Results for point defects in crystals that contain tungsten: substitution energy, distance to the site's neighbours and change in volume per atom

Each row is one of 9 point defects in crystals that contain tungsten. The columns hold the substitution energy, distance to the site's neighbours and change in volume per atom. We calculated them in the unnamed code with HSE06.

\begin{tabular}{lrrrrr}
\hline
crystal & crystal structure & defect & substitution energy (eV) & mean distance to neighbours (Å) & change in volume (\%) \\
\hline
BaWO4 & I4\_1/a & S-doped, cell of 24 atoms & 3.0 & 2.19 & 4.9 \\
WN & WC type & Sr-doped, cell of 36 atoms & -0.9 & 2.38 & 3.8 \\
W2B & I4/mcm & Al-doped, cell of 24 atoms & 2.2 & 2.45 & 2.9 \\
WSi2 & I4/mmm & Mn-doped, cell of 27 atoms & 1.7 & 2.65 & 1.1 \\
Ta15W & Pm-3m & Zr-doped, cell of 32 atoms & 0.6 & 2.95 & 0.8 \\
WB2 & P6\_3/mmc & Ta-doped, cell of 48 atoms & -1.3 & 2.35 & 0.4 \\
W & bcc & Al-doped, cell of 32 atoms & 0.0 & 2.76 & -0.3 \\
Al2WMo5 & P-4m2 & Mn-doped, cell of 32 atoms & 2.4 & 2.83 & -1.1 \\
W2C & P-31m & Cr-doped, cell of 27 atoms & 1.2 & 1.99 & -1.1 \\
\hline
\end{tabular}

In this table, the change in volume per atom and the distance to the site's neighbours show no clear relation. The defects are neutral. Their energies are for atoms exchanged with the pure elements.